### Elastic constant C44 and minimum optical phonon frequency of crystals of space group P-6

The elastic constant C44 and minimum optical phonon frequency listed here for 9 crystals of space group P-6 are calculated values (PET-OMAD-S, UPET 0.3.1).

```
crystal     C44 (GPa)  min. optical phonon at Γ (cm⁻¹)
Pd4SiGe          75.8                            60.37
V3B3N8           54.7                           132.97
TaVMoP3         190.8                           169.50
Hf3Ge3N8         31.8                            60.88
Ag3Pb3AsP2       29.5                            49.79
TaWMoP3         184.2                           143.33
Hf3Sn3N8         16.1                          -219.06
TaNbC2          124.3                           109.71
Zr3Sn3N8          6.7                          -253.95
```

The highest elastic constant C44 belongs to TaVMoP3, at 190.8 GPa, and the lowest elastic constant C44 to Zr3Sn3N8, at 6.7 GPa. Crystals with a higher elastic constant C44 tend to have a higher minimum optical phonon frequency. An exception: Pd4SiGe has a higher elastic constant C44 than V3B3N8 (75.8 GPa against 54.7 GPa), yet its minimum optical phonon frequency is lower (60.37 cm⁻¹ against 132.97 cm⁻¹). The 3 crystals that contain tantalum have a mean elastic constant C44 of 166.4 GPa, the others one of 35.8 GPa. Where a frequency in the table is negative, it is imaginary, and the structure is not stable in this arrangement.